### Record of density, mean nearest-neighbour distance and formation energy for crystals that contain tin

Below: density, mean nearest-neighbour distance and formation energy for 13 crystals that contain tin, as calculated with r2SCAN in GPAW. The mean atomic mass in the table was not calculated in these runs. It follows from the formula.

```
crystal        structure  mean atomic mass (u)  density (g/cm³)  mean nearest-neighbour distance (Å)  formation energy (eV/atom)
Mg2GeSnP4            I-4                 45.48            3.210                                 2.41                     -0.4115
K2SnPbF6          P4/mmm                 51.81            4.080                                 2.53                     -2.5362
Hf2Sn2SeS7            Cm                 74.82            5.196                                 2.56                     -1.0930
SnSe2              Fd-3m                 92.22            5.629                                 2.72                     -0.4229
CdCu2SnTeSe3        Ama2                 90.34            5.779                                 2.50                     -0.3935
Ge2Sn2TeSe3       P4/mmm                 93.40            5.993                                 2.95                     -0.1862
Sn4Te2SeS           C2/m                105.13            6.065                                 3.01                     -0.3151
Nb6AlSn             Pm-3                 87.89            8.100                                 2.63                     -0.2260
LaSnPb2           P4/mmm                168.00            9.495                                 3.46                     -0.5623
CuAuSn2             P3m1                124.48            9.947                                 2.67                     -0.0820
Ag2AuSn             P3m1                132.85           11.250                                 2.91                      0.1103
CuAu3Sn2            Immm                148.65           12.719                                 2.76                     -0.0585
Pt3Sn         Cu3Au type                175.99           17.829                                 2.85                     -0.4010
```

At the top of the range for mean nearest-neighbour distance stood LaSnPb2 with 3.46 Å, and at the bottom stood Mg2GeSnP4 with 2.41 Å. In most cases, a crystal with a larger mean nearest-neighbour distance also showed a higher mean atomic mass. One case ran the other way: Ge2Sn2TeSe3, with the larger mean nearest-neighbour distance (2.95 Å against 2.76 Å for CuAu3Sn2), had a mean atomic mass of 93.40 u, lower than the 148.65 u of CuAu3Sn2. The mean nearest-neighbour distance of SnSe2 (2.72 Å) was close to that of CuAu3Sn2 (2.76 Å). Their mean atomic mass still differed clearly, at 92.22 u against 148.65 u.